This page collects the Young's modulus and elastic constant C44 of 9 crystals that contain yttrium, as calculated with vdW-DF-cx in SIESTA. The mean atomic mass was worked out from the formula of each crystal, not from the calculations.

\begin{tabular}{lrrrr}
\hline
crystal & structure & Young's modulus (GPa) & C44 (GPa) & mean atomic mass (u) \\
\hline
YPb3 & Cu3Au type & 34 & 23.2 & 177.6 \\
YPt3 & Cu3Au type & 223 & 107.5 & 168.5 \\
YPbPTe & P4/mmm & 91 & 18.1 & 113.7 \\
YIn3 & Cu3Au type & 78 & 32.9 & 108.3 \\
YI & P-3m1 & 37 & 10.3 & 107.9 \\
YPbPS & P4/mmm & 110 & 24.3 & 89.8 \\
Cs2NaYF6 & Fm-3m & 48 & 18.0 & 49.2 \\
YAl3 & Cu3Au type & 151 & 66.3 & 42.5 \\
Rb2NaYF6 & Fm-3m & 55 & 17.9 & 39.7 \\
\hline
\end{tabular}

- YPt3 has the highest elastic constant C44 in the table, at 107.5 GPa, while YI has the lowest elastic constant C44, at 10.3 GPa.
- A higher Young's modulus tends to go with a higher elastic constant C44, although not in every case.
- Comparing Rb2NaYF6 and YPb3 shows an exception. The Young's modulus is higher for Rb2NaYF6 (55 GPa) than for YPb3 (34 GPa). The elastic constant C44, however, is lower for Rb2NaYF6 (17.9 GPa) than for YPb3 (23.2 GPa).